Shear modulus, minimum optical phonon frequency and bulk modulus of crystals that contain molybdenum

The unnamed code was used with r2SCAN+D3(BJ) for all entries. The table holds shear modulus, minimum optical phonon frequency and bulk modulus. It covers 8 crystals that contain molybdenum.

| crystal | structure | shear modulus (GPa) | min. optical phonon at Γ (cm⁻¹) | bulk modulus (GPa) |
|---|---|---|---|---|
| MoSiSn | P3_212 | 105.05 | 114 | 174.2 |
| WMoO4 | Cm | 64.28 | 199 | 111.5 |
| MoS2 | P6_3/mmc | 41.24 | 32 | 59.7 |
| WMoSe2S2 | P-6m2 | 40.88 | 28 | 56.9 |
| WMoSe3S | Pmn2_1 | 38.64 | 24 | 54.1 |
| MoSe2 | P6_3/mmc | 36.10 | 26 | 51.5 |
| WMoTe2Se2 | P-6m2 | 35.58 | 25 | 46.9 |
| MoTeSe | P-6m2 | 33.80 | 25 | 46.2 |

WMoO4 has the highest minimum optical phonon frequency in the table, at 199 cm⁻¹. WMoSe3S has the lowest, at 24 cm⁻¹. There is a trend here. Where the shear modulus is higher, the minimum optical phonon frequency is mostly higher as well. An exception is WMoSe3S compared with WMoTe2Se2. Its shear modulus is higher: 38.64 GPa versus 35.58 GPa. Its minimum optical phonon frequency is lower: 24 cm⁻¹ versus 25 cm⁻¹. Consider the crystals that contain selenium. There are 5 of them. On average their minimum optical phonon frequency is 26 cm⁻¹, against 115 cm⁻¹ for the others.